## Table of surface energy and mean nearest-neighbour distance for films with (001) faces

The following table gives the surface energy and mean nearest-neighbour distance for 11 films with (001) faces. The values are results of PET-OMat-S calculations run in UPET 0.3.1.

```
crystal        crystal structure    film  surface energy (J/m²)  mean nearest-neighbour distance (Å)
FeB(001)                    Pnma   5.9 Å                  2.819                               1.9067
NiCu(001)                   C2/m   3.8 Å                  1.841                               2.4514
Co(001)                      fcc   8.7 Å                  2.607                               2.4596
Co3Ir2(001)                 Immm   6.5 Å                  2.575                               2.4704
FeNi2(001)                I4/mmm  21.2 Å                  2.304                               2.4844
HfTa2Si6(001)               C222   6.6 Å                  1.919                               2.5868
PdTe2(001)                  Pa-3   6.6 Å                  0.201                               2.7100
GaHg(001)                  P2_13   5.7 Å                  0.178                               2.7855
InSb(001)                   Pa-3   7.9 Å                  0.251                               2.8441
TlI(001)               rock salt   7.1 Å                  0.044                               3.3221
KBr(001)               rock salt  10.1 Å                  0.099                               3.3321
```

Of all crystals listed, FeB(001) shows the highest surface energy (2.819 J/m²). At the other end of the range stands TlI(001), with 0.044 J/m². In general, the mean nearest-neighbour distance is smaller where the surface energy is higher. Against this tendency, Co3Ir2(001) has a higher surface energy than NiCu(001) (2.575 J/m² and 1.841 J/m²) but a larger mean nearest-neighbour distance (2.4704 Å and 2.4514 Å).